### Calculated effective hole mass and ionisation energy for sheets that contain tungsten

This table lists the effective hole mass and ionisation energy of 6 sheets that contain tungsten. All values were calculated with LDA in GPAW 26.7.0. The geometry of each crystal was relaxed earlier, using r2SCAN+D3(BJ).

| crystal | form | hole mass (mₑ) | ionisation energy (eV) |
|---|---|---|---|
| WMoTe2S2 | single layer | 6.11 | 5.356 |
| WMoSe2S2 | 2 layers | 1.37 | 5.429 |
| WSeS | 2 layers | 0.74 | 4.745 |
| WS2 | single layer | 0.66 | 5.931 |
| WMoSe4 | single layer | 0.53 | 5.504 |
| W2Se3S | single layer | 0.44 | 5.506 |

The effective hole mass spans a range from 0.44 mₑ for W2Se3S to 6.11 mₑ for WMoTe2S2. Compare the ionisation energy with the effective hole mass. On the whole, a higher ionisation energy comes with a smaller effective hole mass. The tendency does not always hold. For WMoTe2S2 the ionisation energy is 5.356 eV, for WSeS it is 4.745 eV. The effective hole mass of WMoTe2S2 is 6.11 mₑ, which is larger than the 0.74 mₑ of WSeS. The mean effective hole mass is 2.67 mₑ for the 3 crystals that contain molybdenum. It is 0.61 mₑ for all the others.